### Maximum shift of a host atom, defect formation energy and maximum gap near the Fermi level computed for a set of indium vacancies

Each of the 12 indium vacancies in the table was calculated with r2SCAN in the unnamed code, and the table gives the resulting maximum shift of a host atom, defect formation energy and maximum gap near the Fermi level.

<table>
<tr><th>crystal</th><th>crystal structure</th><th>defect</th><th>max. shift of a host atom (Å)</th><th>defect formation energy (eV)</th><th>max. gap near the Fermi level (eV)</th></tr>
<tr><td>In8TeSeS6</td><td>Cm</td><td>In vacancy (site 3 of 6), cell of 31 atoms</td><td>0.654</td><td>3.78</td><td>0.840</td></tr>
<tr><td>Ga3In2Sb5</td><td>C2</td><td>In vacancy, cell of 29 atoms</td><td>0.369</td><td>2.73</td><td>0.347</td></tr>
<tr><td>Ga2In3As2P3</td><td>Imm2</td><td>In vacancy (site 2 of 3), cell of 29 atoms</td><td>0.313</td><td>4.16</td><td>0.734</td></tr>
<tr><td>In3SbAsP</td><td>Imm2</td><td>In vacancy (next to 2 As and 2 P), cell of 29 atoms</td><td>0.312</td><td>3.93</td><td>0.242</td></tr>
<tr><td>In4SbAsP2</td><td>Amm2</td><td>In vacancy (next to 2 As and 2 P), cell of 31 atoms</td><td>0.285</td><td>4.02</td><td>0.349</td></tr>
<tr><td>AlIn2Cu3O6</td><td>C2/m</td><td>In vacancy, cell of 35 atoms</td><td>0.270</td><td>5.14</td><td>1.204</td></tr>
<tr><td>InAgSe2</td><td>I-42d</td><td>In vacancy, cell of 31 atoms</td><td>0.235</td><td>4.02</td><td>0.574</td></tr>
<tr><td>ScAl2InO6</td><td>R3</td><td>In vacancy, cell of 39 atoms</td><td>0.207</td><td>8.60</td><td>3.402</td></tr>
<tr><td>AlGaIn2N4</td><td>P3m1</td><td>In vacancy (site 1 of 2), cell of 31 atoms</td><td>0.203</td><td>6.02</td><td>0.512</td></tr>
<tr><td>In5AgSe4S4</td><td>P-42m</td><td>In vacancy (next to 4 S), cell of 27 atoms</td><td>0.132</td><td>4.29</td><td>1.171</td></tr>
<tr><td>InBO3</td><td>R-3c</td><td>In vacancy, cell of 39 atoms</td><td>0.125</td><td>10.59</td><td>3.350</td></tr>
<tr><td>Sc3InN4</td><td>R-3m</td><td>In vacancy, cell of 31 atoms</td><td>0.110</td><td>5.51</td><td>1.332</td></tr>
</table>

The largest maximum shift of a host atom in the table belongs to the In vacancy in In8TeSeS6 (0.654 Å), the smallest to the In vacancy in Sc3InN4 (0.110 Å). In most pairs of crystals, the one with the higher defect formation energy has the smaller maximum shift of a host atom. The tendency does not hold for the In vacancy in ScAl2InO6 and the In vacancy in In5AgSe4S4. Although the defect formation energy of the In vacancy in ScAl2InO6 is higher (8.60 eV compared with 4.29 eV), its maximum shift of a host atom of 0.207 Å is larger than the 0.132 Å of the In vacancy in In5AgSe4S4.

The defect energies are given for neutral defects, with atoms exchanged with the pure elements.